**Mean nearest-neighbour distance and density of states near the Fermi level of films that contain nickel**

We look at the mean nearest-neighbour distance and density of states near the Fermi level of 14 films that contain nickel. The numbers are calculated, not measured. The method is PBEsol, and the program is VASP 6.6.1.

| crystal | crystal structure | film | mean nearest-neighbour distance (Å) | DOS within 0.2 eV of the Fermi level (states/eV per atom) |
|---|---|---|---|---|
| Ni2Pd3PtSi3(010) | Amm2 | 5.3 Å | 2.3105 | 0.35 |
| NiCu4Au2(001) | – | 8 Å, Au at the surface | 2.4971 | 0.40 |
| Al4Ni3Pt(110) | P4/mmm | 8.2 Å | 2.4527 | 0.43 |
| NiAs2(010) | Pnnm | 14.4 Å | 2.3119 | 0.44 |
| In3Ni2(0001) | – | 10 Å, In at the surface | 2.6221 | 0.46 |
| Ni3Sn2Bi2(001) | C2/m | 15.7 Å | 2.5984 | 0.51 |
| Al6Ni(11-20) | R-3m | 4.2 Å | 2.6381 | 0.63 |
| Ni3Ag2Sn2(001) | C2/m | 10.0 Å | 2.5068 | 0.64 |
| InNi2AuBi(11-20) | P3m1 | 4.4 Å | 2.5764 | 0.69 |
| InNi2Bi(100) | Pmn2_1 | 6.0 Å | 2.5491 | 0.69 |
| FeNiB2(010) | Amm2 | 4.3 Å | 1.9252 | 0.76 |
| FeNi3B2(110) | Fmm2 | 3.6 Å | 1.9361 | 0.86 |
| CoNiB(110) | Fmmm | 3.6 Å | 1.9370 | 1.09 |
| NiRu(101) | P4/mmm | 10.5 Å | 2.4979 | 1.45 |

There is no clear tendency linking the density of states near the Fermi level to the mean nearest-neighbour distance here.